# Calculated Debye temperature and elastic constant C44: crystals that contain aluminium

8 crystals that contain aluminium, Debye temperature and elastic constant C44. All values calculated with MACE-MPA-0 in MACE 0.3.16.

```
crystal	structure	elastic Debye temperature (K)	C44 (GPa)
MgZnAl4O8	F-43m	775.53	134
Al2Ni	antifluorite	475.65	54
Al4AsP3O16	I-4	404.61	17
Zn2Al7	P-31m	314.28	23
Al3CuP2Te2	P-4m2	306.23	35
Al4GaSb5	R3m	257.66	22
AlGa3Sb3As	P3m1	252.60	23
AlInBi2	P-4m2	134.88	16
```

MgZnAl4O8 has the highest elastic constant C44 in the table (134 GPa), AlInBi2 the lowest (16 GPa). As a tendency, Debye temperature is higher in crystals whose elastic constant C44 is higher. Against the tendency: elastic constant C44 23 GPa for AlGa3Sb3As and 17 GPa for Al4AsP3O16, Debye temperature 252.60 K and 404.61 K. The Debye temperature of AlGa3Sb3As is thus lower despite its higher elastic constant C44.